**Calculated Fermi velocity and density of states near the Fermi level of crystals of space group I4/mmm**

Each row gives the calculated Fermi velocity and density of states near the Fermi level for one of 8 crystals of space group I4/mmm. The calculations used revPBE, run in FLEUR MaX-R8.1. The structures used here are those obtained by relaxation with PBE.

| crystal | mean Fermi velocity (×10⁵ m/s) | DOS within 0.2 eV of the Fermi level (states/eV per atom) |
|---|---|---|
| MnSi2 | 4.2 | 0.278 |
| CoCu2 | 3.6 | 0.797 |
| Cu2Ir | 3.7 | 0.905 |
| Cu2Rh | 3.2 | 1.070 |
| Co2NiPt | 3.1 | 1.093 |
| AlCo2Ni | 2.3 | 1.196 |
| InCo2Ni | 2.2 | 1.318 |
| MnCo2Ni | 2.1 | 1.394 |

- The highest density of states near the Fermi level in the table belongs to MnCo2Ni (1.394 states/eV per atom), the lowest to MnSi2 (0.278 states/eV per atom).
- The density of states near the Fermi level and the Fermi velocity broadly move in opposite directions across the table.
- Compare Cu2Ir and CoCu2. The density of states near the Fermi level is higher for Cu2Ir (0.905 states/eV per atom) than for CoCu2 (0.797 states/eV per atom), while the Fermi velocity is higher for Cu2Ir (3.7 ×10⁵ m/s) than for CoCu2 (3.6 ×10⁵ m/s).